On the elastic constant C12 and band gap of crystals of space group I-4m2 that contain sulfur

Using VASP 6.6.1 with PBEsol, we computed elastic constant C12 and band gap for 13 crystals of space group I-4m2 that contain sulfur. The values follow.

| crystal | C12 (GPa) | band gap (eV) |
|---|---|---|
| MgZn2SeS2 | 33.42 | 1.9 |
| Cd3Se2S | 34.88 | 0.6 |
| MgHg2SeS2 | 36.94 | 0.2 |
| Mg4CdS5 | 35.72 | 2.6 |
| Mg2Cd3TeS4 | 36.59 | 0.9 |
| Hg3Se2S | 33.87 | 0.0 |
| MgHg2S3 | 38.68 | 0.5 |
| KLiMnS2 | 13.17 | 0.3 |
| Hg3Te2S | 28.53 | 0.0 |
| Zn3Se2S | 33.85 | 1.4 |
| Mg4CdSe3S2 | 33.08 | 2.0 |
| Mg3Hg2S5 | 38.01 | 1.0 |
| Cd3SeS2 | 36.71 | 0.8 |

The highest elastic constant C12 belongs to MgHg2S3 (38.68 GPa), the lowest to KLiMnS2 (13.17 GPa). The band gap and the elastic constant C12 show no clear relation in this table.